### Calculated electron affinity and mean nearest-neighbour distance for films with (110) faces that contain oxygen

The table holds calculated electron affinity and mean nearest-neighbour distance. It covers 9 films with (110) faces that contain oxygen. The calculations used PBEsol in Quantum ESPRESSO 7.5.

| crystal | crystal structure | film | electron affinity (eV) | mean nearest-neighbour distance (Å) |
|---|---|---|---|---|
| MgZnO2(110) | P4/mmm | 10.6 Å | 3.3 | 2.1113 |
| Ba2YNbO6(110) | Fm-3m | 5.9 Å | 2.7 | 2.1053 |
| ZrTiO4(110) | C2/m | 3.6 Å | 3.9 | 1.8761 |
| BaO(110) | rock salt | 5.9 Å | 1.6 | 2.6520 |
| V2Zn2O7(110) | C2/m | 15.1 Å | 5.3 | 1.7663 |
| HfTiO4(110) | C2/m | 3.6 Å | 3.8 | 1.8750 |
| TaCrO4(110) | I4_1md | 9.3 Å | 5.2 | 1.9001 |
| TiO2(110) | P4_2/mnm | 13.0 Å | 5.3 | 1.8635 |
| SiO2(110) | I-42d | 7.1 Å | 4.5 | 1.5841 |

There is a negative tendency. Where the mean nearest-neighbour distance is larger, the electron affinity is mostly smaller. Not every pair fits. For TaCrO4(110) the mean nearest-neighbour distance is 1.9001 Å and the electron affinity is 5.2 eV. For HfTiO4(110) they are 1.8750 Å and 3.8 eV. The electron affinity of TaCrO4(110) is larger, although its mean nearest-neighbour distance is larger.